## Maximum shift of a host atom and outward shift of the neighbours across point defects in crystals that contain silicon

Table below has 10 point defects in crystals that contain silicon. Columns: maximum shift of a host atom and outward shift of the neighbours. All values calculated with PBE in the unnamed code.

```
crystal	crystal structure	defect	max. shift of a host atom (Å)	mean outward shift of neighbours (Å)
Si2C	P3m1	C-on-Si antisite (next to 4 C), cell of 24 atoms	0.228	-0.22
ZrNiRuSi2	I-4m2	Ru vacancy, cell of 24 atoms	0.214	-0.21
ZrTiSi4	F222	Ti-on-Zr antisite, cell of 36 atoms	0.072	-0.06
Si6GeSn	P-42m	Si-on-Ge antisite, cell of 32 atoms	0.045	-0.05
SiC	P6_3mc	C vacancy (site 2 of 2), cell of 71 atoms	0.036	-0.02
TiCoNiSi6	P3m1	Si vacancy (next to 3 Co, 1 Ni and 6 Si), cell of 35 atoms	0.069	-0.01
TiTaSi4	F222	Ta-on-Ti antisite, cell of 36 atoms	0.043	0.02
MnFe2Co6Si3	I4/mmm	Fe-on-Si antisite (site 1 of 2), cell of 24 atoms	0.041	0.03
SiO2	rutile	Si vacancy, cell of 47 atoms	0.157	0.13
Si7SnC8	Pm	Si-on-C antisite (site 3 of 8), cell of 32 atoms	0.277	0.21
```

Largest value of outward shift of the neighbours is for the Si-on-C antisite in Si7SnC8 (0.21 Å). Smallest is for the C-on-Si antisite in Si2C (-0.22 Å). In this table, maximum shift of a host atom does not track outward shift of the neighbours in any visible way.